This table holds calculated band gap and bulk modulus for 6 crystals that contain nitrogen, obtained with PBEsol in SIESTA 5.4.2. The mean atomic mass needed no calculation beyond the formula.

```
crystal    structure  mean atomic mass (u)  band gap (eV)  bulk modulus (GPa)
B2PN            P3m1                    17            0.2                 219
AlN         P6_3/mmc                    20            3.6                 208
ScN      zinc blende                    29            2.4                 145
TiNbCN         P-6m2                    42            0.0                 244
MgSnN2          P3m1                    43            0.0                 114
Nb2SiN        P4/mmm                    57            0.0                 209
```

On the whole, the mean atomic mass fell as the band gap rose, though not in every case. This did not hold for AlN and B2PN. AlN had a larger band gap (3.6 eV, against 0.2 eV for B2PN), and yet its mean atomic mass was higher: 20 u against 17 u.